Calculated density of states near the Fermi level and formation energy for crystals of space group P4/nmm that contain molybdenum

Calculations with PBE in VASP gave the density of states near the Fermi level and formation energy listed here. The table holds 9 crystals of space group P4/nmm that contain molybdenum. Unlike the other columns, the mean atomic mass is not computed. The formula gives it.

```json
[
  {"crystal": "TaMo", "DOS within 0.2 eV of the Fermi level (states/eV per atom)": 0.60, "formation energy (eV/atom)": -0.13, "mean atomic mass (u)": 138},
  {"crystal": "CrMoN", "DOS within 0.2 eV of the Fermi level (states/eV per atom)": 0.56, "formation energy (eV/atom)": -0.27, "mean atomic mass (u)": 54},
  {"crystal": "MoSiAs", "DOS within 0.2 eV of the Fermi level (states/eV per atom)": 0.59, "formation energy (eV/atom)": -0.26, "mean atomic mass (u)": 66},
  {"crystal": "PdMoGe", "DOS within 0.2 eV of the Fermi level (states/eV per atom)": 0.67, "formation energy (eV/atom)": -0.10, "mean atomic mass (u)": 92},
  {"crystal": "NiMo", "DOS within 0.2 eV of the Fermi level (states/eV per atom)": 1.26, "formation energy (eV/atom)": 0.07, "mean atomic mass (u)": 77},
  {"crystal": "TaMoN", "DOS within 0.2 eV of the Fermi level (states/eV per atom)": 0.26, "formation energy (eV/atom)": -0.77, "mean atomic mass (u)": 97},
  {"crystal": "AgMo", "DOS within 0.2 eV of the Fermi level (states/eV per atom)": 0.86, "formation energy (eV/atom)": 0.42, "mean atomic mass (u)": 102},
  {"crystal": "HfMoN2", "DOS within 0.2 eV of the Fermi level (states/eV per atom)": 0.63, "formation energy (eV/atom)": -0.95, "mean atomic mass (u)": 76},
  {"crystal": "AlMoN", "DOS within 0.2 eV of the Fermi level (states/eV per atom)": 0.44, "formation energy (eV/atom)": -0.14, "mean atomic mass (u)": 46}
]
```

- The highest formation energy in the table belongs to AgMo. The lowest belongs to HfMoN2.
- Compare density of states near the Fermi level and formation energy. In most cases, the crystal with the higher density of states near the Fermi level also has the higher formation energy.
- Compare HfMoN2 with AlMoN. HfMoN2 has the higher density of states near the Fermi level: 0.63 states/eV per atom against 0.44 states/eV per atom. Its formation energy is lower, though: -0.95 eV/atom against -0.14 eV/atom.